Here we report the ionisation energy and mean nearest-neighbour distance for 12 sheets that contain selenium, all calculated with rev-vdW-DF2 using VASP.

| crystal | form | ionisation energy (eV) | mean nearest-neighbour distance (Å) |
|---|---|---|---|
| GeSe | 4 layers | 4.719 | 2.57 |
| GeSnSe2 | 2 layers | 4.874 | 2.64 |
| WMoSe4 | 2 layers | 5.317 | 2.54 |
| SnSe | single layer | 4.492 | 2.73 |
| Ga3In3Se4S2 | single layer | 6.120 | 2.50 |
| Pt2Se3S | single layer | 5.987 | 2.46 |
| WSe2 | turned 180°, Se over W | 5.237 | 2.54 |
| GeBi2Te2Se2 | single layer | 5.233 | 2.92 |
| Ge2SeS | 2 layers | 4.838 | 2.48 |
| PtSeS | single layer | 6.093 | 2.45 |
| GaSe | 4 layers | 5.370 | 2.47 |
| W2SeS3 | single layer | 5.722 | 2.43 |

The mean nearest-neighbour distance ranges from 2.43 Å for W2SeS3 to 2.92 Å for GeBi2Te2Se2. As a rule, though not without exceptions, the mean nearest-neighbour distance is smaller where the ionisation energy is higher. The tendency does not hold for Ga3In3Se4S2 and W2SeS3. Although Ga3In3Se4S2 has a higher ionisation energy (6.120 eV, against 5.722 eV for W2SeS3), its mean nearest-neighbour distance of 2.50 Å is larger than the 2.43 Å of W2SeS3.